Calculated elastic constant C44, density and elastic constant C11 of crystals of two elements

For 12 crystals of two elements, I calculated the elastic constant C44, density and elastic constant C11 with PET-OMat-S, using UPET. The values are collected below.

| crystal | structure | C44 (GPa) | density (g/cm³) | C11 (GPa) |
|---|---|---|---|---|
| Li7Mo | Fm-3m | 18.7 | 1.669 | 25.3 |
| LaY | R-3m | 21.4 | 5.487 | 62.9 |
| CaPd | CsCl type | 24.3 | 5.481 | 55.4 |
| Si3P4 | P31c | 29.6 | 2.395 | 116.5 |
| HfO2 | I4/m | 35.1 | 7.987 | 38.5 |
| LiAu | CsCl type | 37.5 | 11.104 | 29.7 |
| Al2Co | P-3m1 | 47.5 | 4.578 | 180.1 |
| Sc4C3 | R-3m | 53.8 | 3.180 | 168.9 |
| Cr7W6 | R-3m | 57.4 | 13.605 | 351.9 |
| Al3Mo | I4/mmm | 84.3 | 4.834 | 128.1 |
| CuRu2 | P4/mmm | 103.6 | 9.489 | 293.7 |
| Pt4W | I4/m | 135.4 | 20.624 | 366.6 |

The highest elastic constant C11 in the table belongs to Pt4W (366.6 GPa), and the lowest to Li7Mo (25.3 GPa). On the whole, the elastic constant C44 follows the elastic constant C11: where the elastic constant C11 is higher, the elastic constant C44 is usually higher too. One departure from the trend: LaY has a higher elastic constant C11 than LiAu (62.9 GPa versus 29.7 GPa), while its elastic constant C44 is lower (21.4 GPa versus 37.5 GPa). Al2Co and Al3Mo do not follow the tendency either. For Al2Co the elastic constant C11 is higher (180.1 GPa, as opposed to 128.1 GPa for Al3Mo), whereas its elastic constant C44 is lower, 47.5 GPa compared with 84.3 GPa.